This table covers 12 crystals of space group P-3m1. For each, the formation energy and basal-plane product of resistivity and mean free path were computed with PBE. VASP was used.

```
crystal	formation energy (eV/atom)	basal-plane product of resistivity and mean free path (×10⁻¹⁶ Ω m²)
Ga3Pt2	-0.59	15.425
Ni3Ag2Au	0.21	10.045
Al3NiRu2	-0.71	14.156
Mg2CdAg3	-0.20	10.373
Al3Ru	-0.21	8.760
MgCd2Ag3	-0.13	10.065
SrAl2Ga2	-0.19	13.703
HfTi2C3	-0.89	25.322
Li2MgAg3	-0.23	9.757
SrAl2Si2	-0.30	66.696
Al3Pd2	-0.77	12.714
CoCu	0.06	7.171
```

A tendency is seen between basal-plane product of resistivity and mean free path and formation energy. Where the basal-plane product of resistivity and mean free path is larger, the formation energy is mostly lower. One exception is MgCd2Ag3 compared with Al3Ru: MgCd2Ag3 has the larger basal-plane product of resistivity and mean free path of the two (10.065 ×10⁻¹⁶ Ω m² against 8.760 ×10⁻¹⁶ Ω m²), yet its formation energy is higher (-0.13 eV/atom against -0.21 eV/atom). Of all entries, the basal-plane product of resistivity and mean free path of SrAl2Si2 is largest (66.696 ×10⁻¹⁶ Ω m²). That of CoCu is smallest (7.171 ×10⁻¹⁶ Ω m²).